For 9 crystals that contain zirconium, the maximum zone-centre phonon frequency without LO shift, mean nearest-neighbour distance and formation energy given here were obtained from calculations with SevenNet-l3i5, performed in SevenNet.

| crystal | structure | max. phonon at Γ, no LO shift (cm⁻¹) | mean nearest-neighbour distance (Å) | formation energy (eV/atom) |
|---|---|---|---|---|
| CaLi2ZrS4 | Pc | 359.43 | 2.58 | -1.588 |
| Zr2Hf2TiS10 | R-3m | 364.45 | 2.53 | -1.262 |
| ZrCo6Mo | Pmm2 | 263.14 | 2.46 | -0.121 |
| Ba2SrZr3O9 | P-3m1 | 791.72 | 2.29 | -3.217 |
| ZrHfN2 | P-6m2 | 700.60 | 2.28 | -1.721 |
| BaSrZr2O6 | I-42m | 775.80 | 2.25 | -3.225 |
| Zr4HfO10 | Immm | 635.64 | 2.22 | -3.315 |
| ZrTiPb2O6 | Fm-3m | 799.79 | 2.17 | -2.337 |
| Sr3ZrTi2O9 | P-3m1 | 823.66 | 2.14 | -3.156 |

The mean nearest-neighbour distance ranges from 2.14 Å for Sr3ZrTi2O9 to 2.58 Å for CaLi2ZrS4. As a rule, though with some deviations, the crystals whose mean nearest-neighbour distance is larger are those whose maximum zone-centre phonon frequency without LO shift is lower. One deviation concerns Ba2SrZr3O9 and Zr4HfO10. The mean nearest-neighbour distance is larger for Ba2SrZr3O9, at 2.29 Å against 2.22 Å, but the maximum zone-centre phonon frequency without LO shift of Ba2SrZr3O9, 791.72 cm⁻¹, is higher than that of Zr4HfO10, 635.64 cm⁻¹.